Listed below are 18 point defects in crystals that contain arsenic with their distance to the site's neighbours and change in volume per atom, as computed with PET-OMAD-S in UPET.

\begin{tabular}{lrrrr}
\hline
crystal & crystal structure & defect & mean distance to neighbours (Å) & change in volume (\%) \\
\hline
B3Sb2As & P3m1 & 12.5\% C & 1.6954 & -7.44 \\
In6AsN5 & R3 & 8.33\% Ti & 1.9679 & -2.13 \\
BaNi2As2 & I4/mmm & 25\% P & 2.2023 & -1.95 \\
CdPt5As & P4/mmm & P-doped, cell of 28 atoms & 2.4391 & -1.05 \\
Al4In4Sb3As5 & Cm & 25\% Si & 2.4766 & -0.73 \\
GaAs & wurtzite & S-doped, −1.2\% biaxial strain in the (0001) plane, cell of 72 atoms & 2.4805 & -0.14 \\
LaOs4As12 & Im-3 & Ge-doped, cell of 34 atoms & 2.5114 & 0.13 \\
Ga2SbAs & R3m & S-doped, cell of 28 atoms & 2.5223 & -0.03 \\
Al5GaAs3P2N & Cm & Sb-doped, cell of 36 atoms & 2.5532 & 2.15 \\
Nb6AsP5 & C2 & Zr-doped, cell of 60 atoms & 2.5835 & 0.53 \\
Al2Ga2Sb3As & R3m & 8.33\% Sn & 2.6006 & 0.24 \\
Ta2AsP & Imm2 & Hf-doped, cell of 36 atoms & 2.6012 & 0.71 \\
GaAlAs2 & F-43m & 12.5\% Sn & 2.6061 & 1.37 \\
Ga6InSb5As2 & R3m & 5\% Se & 2.6097 & -0.45 \\
Mg3Ni3As4 & P-43m & Al-doped, cell of 30 atoms & 2.6622 & -0.69 \\
Ga3SbAsP & P3m1 & 16.7\% Sn & 2.7385 & 4.63 \\
Li2Mg3As2Se & P4/mmm & Bi-doped, cell of 32 atoms & 2.7914 & 2.94 \\
InMo6As & Pm-3 & Hg-doped, cell of 32 atoms & 2.7936 & -0.08 \\
\hline
\end{tabular}

The distance to the site's neighbours is largest for Hg-doped InMo6As, at 2.7936 Å, and smallest for B3Sb2As with 12.5% C, at 1.6954 Å. In general, the change in volume per atom is larger where the distance to the site's neighbours is larger. Hg-doped InMo6As and Sb-doped Al5GaAs3P2N are one exception. Hg-doped InMo6As has the larger distance to the site's neighbours of the two, 2.7936 Å compared with 2.5532 Å, while its change in volume per atom, -0.08 %, is smaller than that of Sb-doped Al5GaAs3P2N, 2.15 %.